**Computed band gaps, crystals of three elements**

The table below lists the band gaps of 10 crystals of three elements, which we calculate with HSE06@PBE in GPAW. All structures come from a prior relaxation with LDA. The mean atomic mass is not a calculated result. It follows from the formula.

| crystal | structure | mean atomic mass (u) | band gap (eV) |
|---|---|---|---|
| LiGaO2 | P4/mmm | 27.2 | 3.3 |
| Ga3AsP2 | I-4m2 | 57.7 | 2.1 |
| CsK2Cl3 | C2/m | 52.9 | 6.5 |
| TaSbO5 | Pm | 54.7 | 3.3 |
| GaAlAs2 | P-4m2 | 61.6 | 1.9 |
| SiGe5N8 | Pm | 35.9 | 4.1 |
| KGaF4 | I-4m2 | 30.8 | 7.9 |
| MgZn3O4 | Pm | 35.6 | 3.2 |
| KAuCl4 | I4/mcm | 63.0 | 2.8 |
| Zn4TeSe3 | Cm | 78.3 | 1.9 |

In most cases, a larger band gap goes together with a lower mean atomic mass. One departure is seen for CsK2Cl3, whose band gap of 6.5 eV is larger than the 3.3 eV of LiGaO2, while its mean atomic mass of 52.9 u is higher than the 27.2 u of LiGaO2. On average, the band gap comes to 5.7 eV for the 3 crystals that contain potassium and to 2.8 eV for the rest.